# Crystals that contain lithium compared by effective electron mass and volume per atom

The table below lists the effective electron mass and volume per atom of 8 crystals that contain lithium, as calculated with rev-vdW-DF2 in CP2K.

```
crystal	electron mass (mₑ)	volume per atom (Å³)
Li4NCl (R-3m)	0.397	12.9
Li2Ga2SeS3 (C2)	0.303	21.1
LiAuH2S2 (Pm)	0.240	16.2
Li2SiO3 (Cmc2_1)	0.544	10.0
Li4Mg4AsP3 (P-43m)	0.298	18.4
Li2Ga2Se3S (C2)	0.252	22.9
KLiTe (P4/nmm)	0.208	29.4
Li4Mg4As3P (P-43m)	0.299	19.3
```

Of all entries, the volume per atom is largest for KLiTe and smallest for Li2SiO3, the values being 29.4 Å³ and 10.0 Å³ respectively. Crystals with a larger volume per atom tend, on the whole, to have a smaller effective electron mass. An exception is Li2Ga2SeS3 compared with LiAuH2S2: its volume per atom is larger, 21.1 Å³ against 16.2 Å³, yet its effective electron mass, 0.303 mₑ, is larger than the 0.240 mₑ of LiAuH2S2.